We calculated the maximum zone-centre phonon frequency without LO shift, density and volume per atom for 14 crystals of space group Pmm2 and collected the results in the table below. The method was PBE, and the program was SIESTA 5.4.2. The mean atomic mass in the table was not a result of the calculations. It followed directly from the chemical formula.

| crystal | max. phonon at Γ, no LO shift (cm⁻¹) | density (g/cm³) | mean atomic mass (u) | volume per atom (Å³) |
|---|---|---|---|---|
| ZnPbSeS | 234.2 | 5.4 | 96 | 29.764 |
| AlGaSbAs | 336.9 | 4.5 | 73 | 27.222 |
| AlTlAsP | 390.0 | 5.4 | 84 | 26.064 |
| AlGaSbP | 383.8 | 4.1 | 62 | 25.555 |
| AlInAsP | 392.5 | 4.1 | 62 | 25.235 |
| CsGaSO | 416.0 | 4.3 | 63 | 24.361 |
| Ga3AlAs4 | 358.7 | 4.6 | 67 | 24.027 |
| Zr3Zn | 180.2 | 6.7 | 85 | 21.095 |
| Hf3Zn | 152.1 | 12.2 | 150 | 20.460 |
| In3Cu2Au2Sn | 169.4 | 10.1 | 123 | 20.288 |
| Cu3BiP | 350.3 | 7.7 | 86 | 18.636 |
| BaHf2PbO6 | 712.8 | 9.0 | 80 | 14.744 |
| HfMoN2 | 604.0 | 11.4 | 76 | 11.049 |
| CrMoN2 | 625.0 | 7.9 | 44 | 9.215 |

The maximum zone-centre phonon frequency without LO shift was highest for BaHf2PbO6 at 712.8 cm⁻¹ and lowest for Hf3Zn at 152.1 cm⁻¹. The maximum zone-centre phonon frequency without LO shift and the mean atomic mass tended to move in opposite directions. Crystals whose maximum zone-centre phonon frequency without LO shift was higher mostly had a mean atomic mass that was lower. The trend breaks for BaHf2PbO6 and AlGaSbP. Although the maximum zone-centre phonon frequency without LO shift of BaHf2PbO6 is higher (712.8 cm⁻¹, compared with 383.8 cm⁻¹ for AlGaSbP), the mean atomic mass of BaHf2PbO6 is higher (80 u, compared with 62 u). It was also useful to average by group. For the 3 crystals that contain zinc, the mean maximum zone-centre phonon frequency without LO shift came to 188.8 cm⁻¹, compared with 430.9 cm⁻¹ for the remaining crystals.